# Band gap and electron affinity for a set of single layers

I run PBE0@PBE calculations in GPAW 26.7.0 for 9 single layers, and the table shows the resulting band gap and electron affinity. Before these calculations, LDA serves to relax the crystal structures.

<table>
<tr><th>crystal</th><th>band gap (eV)</th><th>electron affinity (eV)</th></tr>
<tr><td>As2Se3</td><td>1.9</td><td>3.805</td></tr>
<tr><td>Bi2Se3</td><td>2.4</td><td>3.884</td></tr>
<tr><td>MgPb2O3</td><td>4.4</td><td>1.363</td></tr>
<tr><td>InTe</td><td>2.5</td><td>3.085</td></tr>
<tr><td>Sb2Se3</td><td>1.9</td><td>3.828</td></tr>
<tr><td>InS</td><td>3.5</td><td>3.052</td></tr>
<tr><td>In2Se3</td><td>2.7</td><td>3.476</td></tr>
<tr><td>MgSn2O3</td><td>3.9</td><td>2.038</td></tr>
<tr><td>InSe</td><td>3.1</td><td>3.012</td></tr>
</table>

The electron affinity ranges from 1.363 eV for MgPb2O3 up to 3.884 eV for Bi2Se3. The electron affinity and the band gap mostly run against each other. A larger electron affinity usually comes with a smaller band gap. Against this tendency, Bi2Se3 has a larger electron affinity than As2Se3 (3.884 eV against 3.805 eV) and yet a larger band gap (2.4 eV against 1.9 eV). The mean electron affinity is 3.601 eV among the crystals that contain selenium (there are 5) and 2.385 eV among the others.